Calculated volume per atom and density for crystals that contain oxygen

The volume per atom and density of 16 crystals that contain oxygen were calculated with PBE in VASP 6.6.1 and are gathered in the table that follows. No calculation lies behind the mean atomic mass, which is determined by the composition given in the formula.

```
crystal   structure  volume per atom (Å³)  density (g/cm³)  mean atomic mass (u)
In2GeO2      I4/mmm                  17.8             6.24                    67
LiNbO3       P6/mmm                  16.7             2.93                    30
Be2SeO2      P4/mmm                  12.9             3.33                    26
Zn5O         P4/mmm                  17.7             5.37                    57
MgO             R3m                  12.2             2.74                    20
MgSn2O3       P-4m2                  17.0             5.04                    52
Al2O3          Immm                   9.2             3.69                    20
PrO       rock salt                  15.7             8.29                    78
SiO2         P4_122                  14.7             2.26                    20
La4TaO        F-43m                  28.3             7.35                   125
Zr2Ta3O2      P-3m1                  15.5            11.60                   108
SbO2           C2/c                  13.4             6.35                    51
La2O         P4/nmm                  28.6             5.69                    98
In2GeO3       P-4m2                  13.9             6.98                    58
Ho2O           Fmmm                  21.0             9.13                   115
Zn5O3         P-6m2                  15.9             4.89                    47
```

Crystals with a higher mean atomic mass tend to have a larger volume per atom as well, though the trend is not strict. Compare Zr2Ta3O2 with Zn5O. The former has the higher mean atomic mass, 108 u against 57 u, but its volume per atom is smaller, 15.5 Å³ against 17.7 Å³. Another departure from the trend appears with In2GeO3 and LiNbO3. Although the mean atomic mass of In2GeO3 is higher (58 u compared with 30 u for LiNbO3), its volume per atom (13.9 Å³) is smaller than that of LiNbO3 (16.7 Å³). Of the crystals in the table, La2O has the largest volume per atom, at 28.6 Å³, and Al2O3 has the smallest, at 9.2 Å³.